The table holds calculated surface energy, mean nearest-neighbour distance and work function. It covers 13 films with (10-10) faces. The method is r2SCAN, and the program is VASP.

```
crystal          crystal structure    film  surface energy (J/m²)  mean nearest-neighbour distance (Å)  work function (eV)
NbW2(10-10)              CdI2 type  15.6 Å                   3.54                               2.6830                4.19
Ta2NbC3(10-10)               P-3m1  10.9 Å                   3.36                               2.1186                4.22
HfNi2Sb(10-10)            P6_3/mmc   3.6 Å                   2.33                               2.4278                3.71
Al5Mo(10-10)                P6_322   4.2 Å                   2.00                               2.6230                4.48
ZnGeN2(10-10)                 R-3m   4.3 Å                   2.00                               1.9288                5.00
NbMo2(10-10)                 P-3m1   7.7 Å                   3.06                               2.5792                4.01
PtTe(10-10)              NiAs type   7.3 Å                   0.34                               2.7595                4.71
TiPdGe(10-10)                P-62m   7.6 Å                   1.71                               2.5463                4.32
YOs2(10-10)               P6_3/mmc   9.1 Å                   2.27                               2.6589                3.12
NbN(10-10)               NiAs type   5.0 Å                   2.16                               2.1270                4.23
Cu3AuSn4(10-10)              P-3m1  10.8 Å                   0.80                               2.5897                4.47
Hf(10-10)                      hcp  16.4 Å                   2.08                               3.1038                3.89
Cu2Ag(10-10)                 P-3m1   9.3 Å                   1.20                               2.5162                4.48
```

The work function ranges from 3.12 eV for YOs2(10-10) to 5.00 eV for ZnGeN2(10-10). Where the work function is larger, the surface energy is usually lower. Compare NbW2(10-10) with YOs2(10-10). The work function of NbW2(10-10), 4.19 eV, is larger than the 3.12 eV of YOs2(10-10). The surface energy of NbW2(10-10), 3.54 J/m², is higher than the 2.27 J/m² of YOs2(10-10). This goes against the tendency. NbW2(10-10) and NbN(10-10) are close in work function (4.19 eV and 4.23 eV). They are far apart in surface energy (3.54 J/m² and 2.16 J/m²).